Computed maximum shift of a host atom, maximum gap near the Fermi level and outward shift of the neighbours across point defects in crystals that contain tellurium

Each of the 15 point defects in crystals that contain tellurium in the table was calculated with LDA in VASP, and the rows give the resulting maximum shift of a host atom, maximum gap near the Fermi level and outward shift of the neighbours.

\begin{tabular}{lrrrrr}
\hline
crystal & crystal structure & defect & max. shift of a host atom (Å) & max. gap near the Fermi level (eV) & mean outward shift of neighbours (Å) \\
\hline
BiSbTe3 & – & Sb vacancy, sheet, cell of 19 atoms & 2.444 & 0.50 & -0.472 \\
MgTe & zinc blende & Te vacancy, cell of 31 atoms & 0.408 & 1.82 & -0.408 \\
Cd3TeS2 & P3m1 & Te vacancy, −3\% biaxial strain in the (0001) plane, cell of 23 atoms & 0.649 & 0.46 & -0.325 \\
CdHgTeSe & P3m1 & Se vacancy, cell of 35 atoms & 0.848 & 0.24 & -0.309 \\
Mg4Te3Se & P3m1 & Mg vacancy (site 2 of 4), −1\% biaxial strain in the (0001) plane, cell of 31 atoms & 0.369 & 1.69 & -0.278 \\
Cd5HgTe6 & P3m1 & Te vacancy (site 1 of 6), cell of 35 atoms & 2.095 & 0.81 & -0.207 \\
TlBiTeSe & R3m & Se vacancy, cell of 27 atoms & 0.190 & 0.23 & -0.143 \\
MgZnCdHgTe4 & I-4 & Zn-on-Mg antisite, cell of 32 atoms & 0.123 & 0.63 & -0.122 \\
Pb4Te3Se & R-3m & Se-on-Te antisite (site 2 of 2), cell of 32 atoms & 0.105 & 0.27 & -0.099 \\
GeBiSbTe4 & – & Te vacancy (next to 3 Bi and 3 Ge), sheet, cell of 27 atoms & 0.208 & 0.36 & -0.076 \\
BiSb3Te6 & – & Te vacancy (site 6 of 6), sheet, cell of 19 atoms & 0.218 & 0.30 & -0.064 \\
BiSbTeSe2 & – & Bi-on-Te antisite (next to 4 Bi and 2 Sb), sheet, cell of 20 atoms & 0.119 & 0.53 & -0.006 \\
ScSnSbTe4 & – & Sn-on-Sb antisite, sheet, cell of 28 atoms & 0.037 & 0.53 & 0.025 \\
ScBiTeSeS & – & Te-on-S antisite (next to 2 Bi and 4 Sc), sheet, cell of 20 atoms & 0.260 & 0.58 & 0.142 \\
GeSb2Te3Se & – & Te vacancy (next to 3 Ge), sheet, cell of 27 atoms & 0.244 & 0.36 & 0.239 \\
\hline
\end{tabular}

Between the maximum gap near the Fermi level and the maximum shift of a host atom, no consistent trend can be seen here. The 3 crystals that contain magnesium have a mean maximum gap near the Fermi level of 1.38 eV, the others one of 0.43 eV. The maximum gap near the Fermi level spans from 0.23 eV for the Se vacancy in TlBiTeSe to 1.82 eV for the Te vacancy in MgTe.